Band gaps of crystals that contain oxygen: calculated values

Please find below the band gaps of 10 crystals that contain oxygen, which I calculated with PBE in SIESTA. The crystal structures had been relaxed beforehand with PBEsol. The mean atomic mass in the table is not a result of the calculations. It follows directly from the formula.

```
crystal            band gap (eV)  mean atomic mass (u)
Al2O3 (R-3c)                 6.1                    20
VOF (R-3m)                   0.9                    29
Sc2GaInO6 (P-3m1)            2.2                    37
HfTi3O8 (Amm2)               2.9                    38
CaRuO3 (Imma)                0.0                    38
V2InAgO6 (P4/mmm)            0.0                    42
InCu3O2 (R-3m)               0.0                    56
BaReO3 (P6_3mc)              0.0                    74
Sn3O (P312)                  0.0                    93
Bi2SeO2 (I4/mmm)             0.5                   106
```

There is a general tendency for the band gap to be smaller where the mean atomic mass is higher. An exception can be seen in Bi2SeO2, whose mean atomic mass (106 u) is higher than that of CaRuO3 (38 u), while its band gap (0.5 eV) is larger than that of CaRuO3 (0.0 eV).

Measured band gaps are usually larger than those obtained with PBE.